## Elemental crystals: calculated shortest interatomic distance and density

For 9 elemental crystals, the shortest interatomic distance and density given below were computed with the unnamed plane-wave code at the r2SCAN+rVV10 level.

```
crystal         structure  shortest distance (Å)  density (g/cm³)
C                    Fmmm                  1.417             2.26
C                    R-3m                  1.417             2.28
C                graphite                  1.418             2.29
Cl                   Fmmm                  2.598             2.51
P        black phosphorus                  2.213             2.61
As                   Cmce                  2.473             5.29
Ga                   Fmmm                  2.651             6.50
Sb                   R-3m                  2.920             6.59
Bi                   R-3m                  3.069             9.78
```

A higher density is, for the most part, accompanied by a larger shortest interatomic distance. This tendency is not without exceptions. Although P has the higher density (2.61 g/cm³ against 2.51 g/cm³ for Cl), its shortest interatomic distance of 2.213 Å is smaller than that of Cl, 2.598 Å. The 3 crystals that contain carbon have a mean shortest interatomic distance of 1.417 Å, compared with 2.654 Å for the remaining entries.